### Density and mean nearest-neighbour distance in a set of crystals that contain boron

Here we look at 13 crystals that contain boron. Their density and mean nearest-neighbour distance were calculated with PBEsol in VASP and are given in the table. Unlike the other columns, the mean atomic mass is not calculated here but taken from the formula.

```
crystal	structure	density (g/cm³)	mean nearest-neighbour distance (Å)	mean atomic mass (u)
Al3GaB2N6	P1	4.01	1.695	21.36
CaMnB4C4	P4/m	3.19	1.736	18.63
In5BN6	Cm	6.74	1.953	55.75
MnFeB2	P2_1/m	6.94	1.961	33.10
B3SbP2	Cmc2_1	4.44	1.993	36.02
AgB	P6_3/mmc	7.99	2.017	59.34
B8Sb3As4N	P3m1	5.53	2.033	47.84
GaAg2BC2	P-6m2	7.22	2.099	53.38
ZnIr2B2	I4/mmm	14.22	2.221	94.29
TaNbB2	R-3m	10.24	2.286	73.87
HfFeB	P-62m	11.83	2.303	81.72
Zr2RuB	P6_3/mmc	7.65	2.475	73.58
GaIn4BSb6	Cm	5.78	2.618	105.86
```

On the whole, the mean atomic mass goes up with the mean nearest-neighbour distance: where the mean nearest-neighbour distance is larger, the mean atomic mass tends to be higher too. The tendency does not hold everywhere. Compare Zr2RuB and ZnIr2B2: the mean nearest-neighbour distance is 2.475 Å for Zr2RuB and 2.221 Å for ZnIr2B2, while the mean atomic mass is 73.58 u for Zr2RuB and 94.29 u for ZnIr2B2, so the mean atomic mass of Zr2RuB is lower. Of the crystals in the table, GaIn4BSb6 has the largest mean nearest-neighbour distance, at 2.618 Å, and Al3GaB2N6 has the smallest mean nearest-neighbour distance, at 1.695 Å.